Calculated volume per atom and formation energy of crystals that contain zirconium

Using PBEsol as implemented in CP2K, we computed the volume per atom and formation energy of 8 crystals that contain zirconium. The table below summarizes these values.

| crystal | volume per atom (Å³) | formation energy (eV/atom) |
|---|---|---|
| BaZrAl8 (C2/m) | 20.77 | −0.1468 |
| Zr6FeTeS (P-6) | 19.40 | −0.7316 |
| ZrSiN2O (Cc) | 15.49 | −1.8560 |
| ZrHfPb2O6 (P4/mmm) | 14.22 | −2.6151 |
| Sr2ZrHfO6 (R3m) | 13.99 | −3.4198 |
| SrZrO3 (I4/mcm) | 13.96 | −3.3837 |
| Zr2HfN3 (C2/m) | 11.64 | −2.0711 |
| Zr3TiO8 (Amm2) | 10.81 | −3.3601 |

Among these crystals, BaZrAl8 has the largest volume per atom at 20.77 Å³, while Zr3TiO8 has the smallest at 10.81 Å³. Crystals with a higher formation energy tend to have a larger volume per atom as well. Compare Zr2HfN3 with Sr2ZrHfO6. The formation energy is higher for Zr2HfN3 (−2.0711 eV/atom against −3.4198 eV/atom), but the volume per atom of Zr2HfN3 is smaller (11.64 Å³ against 13.99 Å³). The 5 crystals that contain oxygen have a mean volume per atom of 13.69 Å³, while the others average 17.27 Å³.